### Crystals of space group P3m1: band gaps

Here we compare 8 crystals of space group P3m1. We calculate their band gaps with optB86b-vdW, using VASP 6.6.1. PBE+D3(BJ) supplies the relaxed structures on which these calculations rest. We obtain the mean atomic mass from the formula alone, not from the calculations.

```
crystal      band gap (eV)  mean atomic mass (u)
TaW3SeS7             0.000                  86.3
V2Pt2Se7S            0.000                  89.7
Pt5Te4Se5S           0.000                 127.5
Ga4Tl4Se5S3          0.000                  99.2
In8Se7S              0.206                  94.0
Mo2SeS3              0.676                  61.2
Ga8Se7S              0.723                  71.4
Al8Se7S              1.194                  50.0
```

Going down the group in Al8Se7S 1.194 eV, Ga8Se7S 0.723 eV, In8Se7S 0.206 eV, the band gap decreases every time. The mean atomic mass and the band gap mostly move in opposite directions in this table. Compare In8Se7S and TaW3SeS7. The mean atomic mass of In8Se7S is higher, 94.0 u against 86.3 u, but its band gap is larger: 0.206 eV against 0.000 eV. Such calculations say nothing about whether each crystal can be made. Some of the crystals listed exist only on paper.